**Table of volume per atom, density and formation energy for crystals that contain iridium**

The table lists volume per atom, density and formation energy for 15 crystals that contain iridium, calculated with LAK in VASP 6.6.1.

| crystal | structure | volume per atom (Å³) | density (g/cm³) | formation energy (eV/atom) |
|---|---|---|---|---|
| IrW7 | Pm-3 | 16.3 | 18.83 | 0.043 |
| IrRu3 | Pmm2 | 14.2 | 14.51 | -0.060 |
| NbCoIrRu | Pmmm | 14.4 | 12.84 | -0.219 |
| AlPt2Ir2As | P4mm | 16.2 | 14.95 | -0.312 |
| TaCoIrRu | Pmmm | 14.3 | 15.51 | -0.319 |
| NiIrSi4 | P4/mmm | 14.3 | 7.04 | -0.361 |
| TaIr2 | P6_422 | 16.1 | 19.48 | -0.508 |
| NbIr6W | P-6m2 | 15.0 | 19.77 | -0.526 |
| ZrGa3Ir4 | Im-3m | 15.3 | 14.47 | -0.575 |
| AlGa3Ir4 | Im-3m | 14.0 | 14.88 | -0.602 |
| Al2CuIr | P4/mmm | 13.4 | 9.59 | -0.647 |
| TaNbIr6 | P-6m2 | 15.3 | 19.40 | -0.721 |
| LuIr | CsCl type | 19.2 | 15.85 | -1.099 |
| Al3RhIr2 | P-3m1 | 13.6 | 11.60 | -1.102 |
| IrRu3O8 | Cmmm | 10.9 | 7.92 | -1.300 |

The largest volume per atom in the table belongs to LuIr (19.2 Å³), the smallest to IrRu3O8 (10.9 Å³). The data show a tendency for a higher density to go with a larger volume per atom. The tendency does not hold for TaCoIrRu compared with ZrGa3Ir4. Although the density of TaCoIrRu is higher (15.51 g/cm³ against 14.47 g/cm³), its volume per atom, 14.3 Å³, is smaller than the 15.3 Å³ of ZrGa3Ir4. Mean atomic mass (u) divided by volume per atom (Å³), times 1.6605, gives the density in g/cm³. Averaged over the 4 crystals that contain ruthenium, the volume per atom is 13.4 Å³. Averaged over the rest, it is 15.3 Å³.